**Calculated density and mean nearest-neighbour distance of crystals that contain carbon**

Calculated density and mean nearest-neighbour distance are given for 15 crystals that contain carbon. The calculations used r2SCAN+rVV10 and were run in the unnamed code. Unlike the other columns, the mean atomic mass is obtained from the formula and not computed.

| crystal | density (g/cm³) | mean nearest-neighbour distance (Å) | mean atomic mass (u) |
|---|---|---|---|
| Sn2Te5SeC (P3m1) | 6.4 | 2.8261 | 107.38 |
| HC2 (P2_1/c) | 1.5 | 1.1957 | 8.34 |
| SiPbC2 (P3m1) | 7.7 | 1.9705 | 64.83 |
| CuC6 (P6/mmm) | 3.7 | 1.5576 | 19.37 |
| SiC2 (P3m1) | 3.3 | 1.7182 | 17.37 |
| CO2 (fluorite) | 3.3 | 1.9265 | 14.67 |
| Ti3SiC2 (P6_3/mmc) | 4.5 | 2.2021 | 32.62 |
| SiSnC2 (P-6m2) | 4.2 | 1.9445 | 42.70 |
| H8Se3C16 (P2_12_12_1) | 2.3 | 1.2599 | 16.19 |
| H2C9S2I2N2 (P-1) | 2.8 | 1.4147 | 26.83 |
| GeSiC2 (P-6m2) | 3.4 | 1.8184 | 31.18 |
| SnGeSiC (R3m) | 5.5 | 2.1290 | 57.86 |
| ZrTaC2 (R-3m) | 10.3 | 2.2631 | 74.05 |
| Ge2CO6 (C222) | 3.6 | 1.5325 | 28.14 |
| Ge5C7 (P3m1) | 5.5 | 1.8038 | 37.27 |

In general, the mean nearest-neighbour distance is larger where the density is higher. The relation is a tendency, not a rule. CuC6 and CO2 do not follow this tendency. CuC6 has the higher density (3.7 g/cm³ against 3.3 g/cm³), but its mean nearest-neighbour distance (1.5576 Å) is smaller than that of CO2 (1.9265 Å). Sn2Te5SeC has the largest mean nearest-neighbour distance in this set (2.8261 Å). The smallest value is that of HC2 (1.1957 Å).